**Calculated ionisation energy and electron affinity for sheets that contain sulfur**

Below are the ionisation energy and electron affinity of 6 sheets that contain sulfur. Each value comes from a PBE calculation carried out in PySCF. The crystal structures had been relaxed beforehand with a different method, r2SCAN.

| crystal | ionisation energy (eV) | electron affinity (eV) |
|---|---|---|
| Bi2S3 | 6.370 | 5.307 |
| HfPt2SnS8 | 6.269 | 5.185 |
| HfPtS4 | 6.177 | 5.197 |
| HfS3 | 6.135 | 4.915 |
| PtSnS4 | 6.080 | 4.733 |
| Al3Se2S | 5.802 | 3.849 |

The ionisation energy and the electron affinity largely go together: a higher ionisation energy usually comes with a larger electron affinity. One exception is HfPt2SnS8, which has a higher ionisation energy than HfPtS4 (6.269 eV against 6.177 eV) but a smaller electron affinity (5.185 eV against 5.197 eV).